Computed elastic constant C13, elastic constant C44 and elastic constant C33 across crystals that contain sodium

Here you will find 11 crystals that contain sodium together with their elastic constant C13, elastic constant C44 and elastic constant C33. Every value comes from a SevenNet-l3i5 calculation run in SevenNet.

```
crystal    structure  C13 (GPa)  C44 (GPa)  C33 (GPa)
NaLaSi2O6     P4/mmm     147.32        149      223.4
KNaTaNbO6         R3      86.52         17      214.4
K2Na3F5         R-3m      21.95         25       65.3
NaLi4F5       I4/mmm      32.33         38      102.0
Na2VZnO4       P-6m2      44.03         31       62.0
NaNb2AgO6         R3      67.76         19      159.5
Na3AgO3     P4_2/mnm      32.18         13       81.5
NaYSn2O6      P4/mmm      89.70         60      298.5
NaO3          I4/mcm       9.48          4       59.5
Na2MnZnO4      P-6m2      39.58         33       76.8
NaLaZr2O6     P4/mmm     100.57         48      309.9
```

On the whole, elastic constant C44 and elastic constant C13 rise together here: a higher elastic constant C44 usually comes with a higher elastic constant C13. The trend does not hold for NaLi4F5 and KNaTaNbO6. NaLi4F5 has a higher elastic constant C44 than KNaTaNbO6 (38 GPa and 17 GPa). Its elastic constant C13 of 32.33 GPa is still lower than the 86.52 GPa of KNaTaNbO6. Among the crystals in the table, NaLaSi2O6 has the highest elastic constant C44 at 149 GPa, and NaO3 has the lowest at 4 GPa.